Density of states near the Fermi level and volume per atom of crystals of three elements

The table below lists density of states near the Fermi level and volume per atom for 12 crystals of three elements, calculated with PBEsol in VASP.

<table>
<tr><th>crystal</th><th>structure</th><th>DOS within 0.2 eV of the Fermi level (states/eV per atom)</th><th>volume per atom (Å³)</th></tr>
<tr><td>NbVO4</td><td>P-4m2</td><td>0.3</td><td>9.81</td></tr>
<tr><td>Hf3NbN4</td><td>Cmmm</td><td>0.4</td><td>11.12</td></tr>
<tr><td>Cu6RhIr</td><td>P-6m2</td><td>0.9</td><td>12.08</td></tr>
<tr><td>CoWSi</td><td>half-Heusler</td><td>1.4</td><td>13.89</td></tr>
<tr><td>TiCuW</td><td>P4/nmm</td><td>0.5</td><td>14.34</td></tr>
<tr><td>HfMoSi4</td><td>F222</td><td>0.3</td><td>14.50</td></tr>
<tr><td>AlIr2Si2</td><td>P-3m1</td><td>0.2</td><td>14.67</td></tr>
<tr><td>ZrTiIr4</td><td>F-43m</td><td>1.1</td><td>16.07</td></tr>
<tr><td>TiNbSi4</td><td>I4/mmm</td><td>0.6</td><td>16.21</td></tr>
<tr><td>GaAlAs2</td><td>R-3m</td><td>0.5</td><td>18.53</td></tr>
<tr><td>Ni3Sn2Bi2</td><td>C2/m</td><td>0.5</td><td>18.99</td></tr>
<tr><td>InAgSn</td><td>Imm2</td><td>0.4</td><td>22.47</td></tr>
</table>

Knowing volume per atom gives no clear indication of density of states near the Fermi level for these crystals. Values of volume per atom range from 9.81 Å³ for NbVO4 to 22.47 Å³ for InAgSn.